**Numerical results for crystals of space group Cmmm that contain sulfur: density, volume per atom and formation energy**

For 14 crystals of space group Cmmm that contain sulfur, the density, volume per atom and formation energy were calculated with MACE-MPA-0, using MACE, and are listed below. The calculations do not determine the mean atomic mass, which the formula gives.

```
crystal   density (g/cm³)  volume per atom (Å³)  formation energy (eV/atom)  mean atomic mass (u)
ZrTiS4                3.5                 21.37                      -1.277                 44.56
TiNbS4                3.7                 20.09                      -1.029                 44.84
VSnS4                 4.0                 20.70                      -0.417                 49.65
GeTeS4                3.9                 23.05                       0.129                 54.75
NbSnS4                4.2                 22.48                      -0.523                 56.64
HfNb3S8               4.7                 21.02                      -0.993                 59.47
TaFeS4                5.7                 17.77                      -0.580                 60.84
TiPbS4                4.5                 23.32                      -0.492                 63.88
TaAsS4                4.9                 21.52                      -0.435                 64.02
SrSeS                 3.7                 29.49                      -1.278                 66.22
BiSbS2O2              6.0                 19.67                      -0.592                 71.14
TaSnS4                5.2                 22.79                      -0.566                 71.32
TaBiS4                5.8                 24.73                      -0.538                 86.36
Bi4TeSO4              9.2                 19.22                      -1.044                105.96
```

The table shows no clear relation between the formation energy and the volume per atom. In the series VSnS4 -0.417 eV/atom, NbSnS4 -0.523 eV/atom, TaSnS4 -0.566 eV/atom, one element moves down a group of the periodic table, and the formation energy falls at every step. GeTeS4 shows the highest formation energy in the table, 0.129 eV/atom. The lowest formation energy, -1.278 eV/atom, belongs to SrSeS.